In this exercise we work with 10 hafnium vacancies in crystals that contain carbon, whose defect formation energy and maximum shift of a host atom were computed at the PET-OMat-S level in UPET.

```
crystal,crystal structure,defect,defect formation energy (eV),max. shift of a host atom (Å)
Hf4CN3,Pm-3m,"Hf vacancy (next to 6 N), cell of 31 atoms",2.40,0.081
HfNbCN,P-6m2,"Hf vacancy, cell of 31 atoms",4.66,0.086
HfTiC2,R-3m,"Hf vacancy, cell of 27 atoms",8.60,0.094
HfTaNbC3,Imm2,"Hf vacancy, cell of 29 atoms",5.52,0.102
ZrHf3C2N2,I4/mmm,"Hf vacancy (next to 2 C and 4 N), cell of 31 atoms",4.47,0.103
Hf2InC,P6_3/mmc,"Hf vacancy, cell of 31 atoms",4.64,0.108
Hf3CN2,P-3m1,"Hf vacancy (next to 3 C and 3 N), cell of 23 atoms",4.39,0.110
HfTi3CN3,R3m,"Hf vacancy, +4.5% biaxial strain in the (0001) plane, cell of 31 atoms",3.49,0.110
ZrHf2CN2,P3m1,"Hf vacancy (next to 3 C and 3 N), cell of 23 atoms",4.67,0.112
HfSiC2,R3m,"Hf vacancy, cell of 27 atoms",6.56,0.257
```

For this set, knowing defect formation energy tells us little about maximum shift of a host atom. All defects here are neutral. Their energies refer to atoms exchanged with the pure elements.